**Crystals that contain tin: density, volume per atom and formation energy**

The table below lists the density, volume per atom and formation energy of 10 crystals that contain tin, calculated with LDA in VASP. The mean atomic mass is given by the formula alone, so it is not a calculated result.

| crystal | mean atomic mass (u) | density (g/cm³) | volume per atom (Å³) | formation energy (eV/atom) |
|---|---|---|---|---|
| Cd3Sn2TeSe4 (I4mm) | 101.81 | 7.0 | 24.3 | -0.40 |
| CuSn2 (fluorite) | 100.32 | 7.8 | 21.3 | 0.00 |
| Cd2Sn2Se3S (R3m) | 91.40 | 6.6 | 23.1 | -0.46 |
| Ge2Sn2SeS (P4mm) | 82.29 | 6.4 | 21.3 | -0.08 |
| GeSn2C (P3m1) | 80.52 | 6.2 | 21.4 | 0.68 |
| Cu3Sn (P-6m2) | 77.34 | 8.8 | 14.6 | 0.32 |
| CdSnO2 (P4mm) | 65.78 | 6.8 | 16.0 | -1.25 |
| NbSi4Ge6Sn (C222) | 63.31 | 4.6 | 22.7 | 0.24 |
| MgCdSn2O4 (Pm) | 54.77 | 5.7 | 15.8 | -1.73 |
| Si3SnO8 (C2) | 27.58 | 3.2 | 14.4 | -2.74 |

Of all the crystals here, Cd3Sn2TeSe4 has the largest volume per atom (24.3 Å³), while Si3SnO8 has the smallest (14.4 Å³). Crystals with a larger volume per atom mostly have a higher mean atomic mass as well. NbSi4Ge6Sn and CuSn2 go against this. The volume per atom of NbSi4Ge6Sn is larger (22.7 Å³ against 21.3 Å³), but its mean atomic mass is lower than that of CuSn2 (63.31 u against 100.32 u). With volumes per atom of 14.6 Å³ and 14.4 Å³, Cu3Sn and Si3SnO8 hardly differ in this respect. In mean atomic mass, though, they are clearly apart: 77.34 u for Cu3Sn and 27.58 u for Si3SnO8.